**Comparing crystals of space group R3 by lattice parameter c, elastic constant C11 and volume per atom**

Each row of the table is one of 8 crystals of space group R3, with its lattice parameter c, elastic constant C11 and volume per atom as obtained from Stillinger-Weber calculations in LAMMPS 22 Jul 2025.

| crystal | c (Å) | C11 (GPa) | volume per atom (Å³) |
|---|---|---|---|
| Zn3TeS2 | 19.61 | 156 | 22.9 |
| Zn5CdSe4S2 | 19.61 | 128 | 22.6 |
| Zn6TeSe5 | 19.93 | 115 | 23.8 |
| Cd6TeSeS4 | 20.72 | 105 | 26.7 |
| ZnCd5Se4S2 | 20.48 | 103 | 25.8 |
| Cd6Se5S | 20.83 | 100 | 27.2 |
| Hg3SeS2 | 20.55 | 94 | 26.1 |
| Hg6Se5S | 20.94 | 82 | 27.6 |

The lattice parameter c mostly runs against the elastic constant C11, so that a higher elastic constant C11 tends to come with a smaller lattice parameter c. One exception is Cd6TeSeS4 compared with ZnCd5Se4S2: its elastic constant C11 is higher, 105 GPa against 103 GPa, but its lattice parameter c of 20.72 Å is larger than the 20.48 Å of ZnCd5Se4S2. Looking at the elastic constant C11 column, Zn3TeS2 comes out on top with 156 GPa and Hg6Se5S at the bottom with 82 GPa.